For each of 11 films with (101) faces, the table gives the surface energy and density of states near the Fermi level as calculated with PBEsol in GPAW 26.7.0.

```
crystal       crystal structure   film  surface energy (J/m²)  DOS within 0.2 eV of the Fermi level (states/eV per atom)
TiSb2(101)               I4/mcm  8.7 Å                  1.086                                                      0.677
Hf4NiP(101)              P4/mcc  8.0 Å                  2.080                                                      0.940
W2B(101)                 I4/mcm  3.6 Å                  3.592                                                      0.728
Zr2Si(101)               I4/mcm  4.1 Å                  2.157                                                      1.059
Ta2Be(101)               I4/mcm  9.4 Å                  3.091                                                      0.804
FeGe2(101)               I4/mcm  7.5 Å                  1.301                                                      0.594
PtGe4(101)               P4/nbm  3.8 Å                  0.736                                                      0.286
Al3Ru2(101)              I4/mmm  9.0 Å                  2.765                                                      0.444
TlCu2S2(101)             I4/mmm  3.6 Å                  0.411                                                      0.310
CoSn2(101)               I4/mcm  8.2 Å                  0.942                                                      0.693
Ta2Co(101)               I4/mcm  7.6 Å                  3.103                                                      1.120
```

There is a general tendency for a higher density of states near the Fermi level to be accompanied by a higher surface energy. Zr2Si(101) is an exception: its density of states near the Fermi level is higher than that of W2B(101) (1.059 states/eV per atom against 0.728 states/eV per atom), yet its surface energy is lower (2.157 J/m² against 3.592 J/m²). At 3.592 J/m², the surface energy of W2B(101) is the highest in the table. The surface energy of TlCu2S2(101), at 0.411 J/m², is the lowest.